**Calculated formation energy and minimum optical phonon frequency for crystals of space group F-43m**

Below are formation energy and minimum optical phonon frequency of 19 crystals of space group F-43m. All values were calculated with PBE in the unnamed code.

```
crystal,formation energy (eV/atom),min. optical phonon at Γ (cm⁻¹)
BaCaHfTiO6,-3.1522,-156.54
BaHfTiSnO6,-2.7376,-133.82
BaSrHfPbO6,-2.4637,-153.49
NaSrLaTeO6,-2.1347,-218.54
SrLaCuTeO6,-1.8651,-211.74
BeSO4,-1.7488,-137.89
SrLaAgTeO6,-1.7291,-248.24
HgSO4,-0.8350,-148.89
GdCdHgPt,-0.5736,52.28
Li2CdPt,-0.4622,122.53
Ti2CoSi,-0.3605,200.59
MgZrTlAg,-0.0433,85.61
InNiCu2,0.0026,138.11
Na2CdSi,0.0347,125.76
MgTiTlAg,0.0613,84.33
CoW2Si,0.1269,158.38
NiAgAu2,0.1270,104.03
NiCu2Ag,0.1720,149.94
In2NiAg,0.2017,52.77
```

A higher minimum optical phonon frequency generally goes with a higher formation energy here, though not in every case. Ti2CoSi and In2NiAg go against this: Ti2CoSi has the higher minimum optical phonon frequency (200.59 cm⁻¹ against 52.77 cm⁻¹) but the lower formation energy (-0.3605 eV/atom against 0.2017 eV/atom). Of all entries, Ti2CoSi has the highest minimum optical phonon frequency, 200.59 cm⁻¹, and SrLaAgTeO6 the lowest minimum optical phonon frequency, -248.24 cm⁻¹.

Imaginary frequencies are written as negative values here. Any such value means the structure is not stable in this form. Calculations like these say nothing on whether all the crystals can be made. Some of them exist only on paper.